## Lattice parameter a and density of states near the Fermi level of crystals of space group Pm-3m that contain carbon

This screening covered 11 crystals of space group Pm-3m that contain carbon. Their lattice parameter a and density of states near the Fermi level were computed with r2SCAN in the unnamed plane-wave code and are collected in the table.

| crystal | a (Å) | DOS within 0.2 eV of the Fermi level (states/eV per atom) |
|---|---|---|
| Hf3TaC4 | 4.589 | 0.176 |
| Ti3TaC4 | 4.366 | 0.208 |
| Zr3HfCN3 | 4.602 | 0.277 |
| YC6 | 4.058 | 0.290 |
| LaC6 | 4.209 | 0.341 |
| HfTa3CN3 | 4.443 | 0.387 |
| HfNb3CN3 | 4.458 | 0.462 |
| LuRu3C | 4.106 | 0.558 |
| Ta3AlC | 4.269 | 1.270 |
| Pr3GaC | 5.033 | 3.025 |
| Pr3CdC | 5.129 | 3.120 |

YC6 and Pr3CdC mark the lower and upper limits of the lattice parameter a, with 4.058 Å and 5.129 Å respectively. No clear relation between lattice parameter a and density of states near the Fermi level shows up in this table.